**Band gaps, computed for crystals that contain antimony**

VASP calculations with HSE06 supplied the band gaps of the 16 crystals that contain antimony tabulated below. Relaxed structures served as input, obtained beforehand with r2SCAN. Unlike the other columns, the mean atomic mass requires no calculation beyond the formula.

| crystal | structure | band gap (eV) | mean atomic mass (u) |
|---|---|---|---|
| Li3SbO4 | P-43n | 4.2 | 25.82 |
| Li3SbS3 | R-3 | 2.7 | 34.11 |
| FeSbO2F2 | C2/c | 2.3 | 41.27 |
| B3SbAsP | Cm | 1.3 | 43.35 |
| Al6SbAs5 | P3m1 | 1.2 | 54.86 |
| AgSbS2 | R3m | 1.6 | 73.44 |
| InB4Sb5 | R3m | 0.0 | 76.69 |
| Al5Ga3Sb7As | P1 | 1.0 | 79.46 |
| AlIn3SbAs2P | Amm2 | 0.7 | 84.25 |
| Sr2Ca2BiSbO | I4mm | 1.4 | 86.02 |
| Al2GaInSb4 | P3m1 | 0.6 | 90.69 |
| InBSb2 | P3m1 | 0.0 | 92.29 |
| In3SbAs2 | P3m1 | 0.0 | 102.68 |
| RuSb4 | P2_1/c | 0.0 | 117.62 |
| PtSbAs | P2_13 | 0.3 | 130.59 |
| Hg3Sb2 | Pn-3m | 0.0 | 169.06 |

Crystals with a larger band gap tend to have a lower mean atomic mass. Compared with InB4Sb5, Al2GaInSb4 has a larger band gap, 0.6 eV against 0.0 eV. Even so, its mean atomic mass of 90.69 u is higher than that of InB4Sb5, 76.69 u.